## Summary of density, volume per atom and density of states near the Fermi level for crystals of three elements

The table below lists the density, volume per atom and density of states near the Fermi level of 10 crystals of three elements, calculated at the PBE level with VASP.

```
crystal   structure  density (g/cm³)  volume per atom (Å³)  DOS within 0.2 eV of the Fermi level (states/eV per atom)
MgAg2Au     Heusler            10.10                  18.0                                                        0.3
TiTa2Si6       C222             7.36                  14.5                                                        0.2
HfTiSi2        Pmmn             7.16                  16.4                                                        0.5
InCuO2          R3m             6.10                  14.3                                                        0.4
CoAsO3         P4mm             5.56                  10.9                                                        0.5
ZrTiSi2        Pmm2             4.95                  16.4                                                        0.5
B4As3N          R3m             4.85                  12.1                                                        0.0
Ti2NiS4        C2/m             4.16                  16.1                                                        0.4
MnBO3          R-3c             4.10                   9.2                                                        0.3
Si5Ge4Sn        R3m             3.96                  23.1                                                        0.1
```

Si5Ge4Sn shows the largest volume per atom in the table, at 23.1 Å³, whilst MnBO3 shows the smallest, at 9.2 Å³. In this table there is no clear relationship between volume per atom and density. Density equals the mean atomic mass divided by the volume per atom. With mass in u and volume in Å³, multiplying by 1.6605 gives g/cm³.